### Values of elastic constant C33 and lattice parameter a for crystals of space group I-42m

The elastic constant C33 and lattice parameter a shown here for 13 crystals of space group I-42m come from LDA calculations run in SIESTA.

| crystal | C33 (GPa) | a (Å) |
|---|---|---|
| MgCu2SiS4 | 106 | 5.36 |
| CdAg2GeTe4 | 61 | 6.29 |
| AlCd2AgTe4 | 62 | 6.34 |
| Si7Ge | 150 | 5.45 |
| Si7Pb | 131 | 5.59 |
| Si7Sn | 138 | 5.56 |
| AlCd2AgSe4 | 71 | 5.97 |
| Zn2AlAgS4 | 105 | 5.45 |
| AlCd2AgS4 | 84 | 5.69 |
| AlAgHg2Te4 | 65 | 6.37 |
| Rb3TaO8 | 71 | 6.93 |
| CaAg2GeO4 | 112 | 4.91 |
| CsRb2TaO8 | 66 | 7.01 |

In most cases, the crystals with a higher elastic constant C33 show a smaller lattice parameter a. Si7Sn and MgCu2SiS4 go against the trend. With 138 GPa against 106 GPa, Si7Sn has the higher elastic constant C33, yet its lattice parameter a of 5.56 Å is larger than the 5.36 Å of MgCu2SiS4. Si7Ge comes out on top for elastic constant C33 with 150 GPa, while CdAg2GeTe4 sits at the bottom with 61 GPa. The 4 crystals that contain silicon have a mean elastic constant C33 of 131 GPa, the others one of 77 GPa. Here the elastic constant C33 falls steadily as one element moves down its group: Si7Ge 150 GPa, Si7Sn 138 GPa, Si7Pb 131 GPa.